# Calculated volume per atom and density of crystals of three elements

The table below lists the volume per atom and density of 7 crystals of three elements. All values were calculated with revPBE using Quantum ESPRESSO.

| crystal | volume per atom (Å³) | density (g/cm³) |
|---|---|---|
| GaInAs2 (P-4m2) | 27.205 | 5.10 |
| Zn2AlPd (F-43m) | 14.956 | 7.33 |
| CoRu2W (P-6m2) | 14.008 | 13.19 |
| LaGaO3 (R-3c) | 12.413 | 6.87 |
| FeCo2Ge (Heusler) | 12.021 | 8.51 |
| VInO4 (Cmmm) | 11.800 | 5.39 |
| AlInO3 (R32) | 11.033 | 5.71 |

No clear connection between the density and the volume per atom can be seen among the crystals listed. To obtain the density, divide the mean atomic mass by the volume per atom. If the mass is given in u and the volume in Å³, the result is converted to g/cm³ by multiplying by 1.6605. The mean density is 5.40 g/cm³ for the 3 crystals that contain indium, and 8.97 g/cm³ for those that do not. Of all the crystals listed, CoRu2W has the highest density, at 13.19 g/cm³. The lowest density belongs to GaInAs2, at 5.10 g/cm³.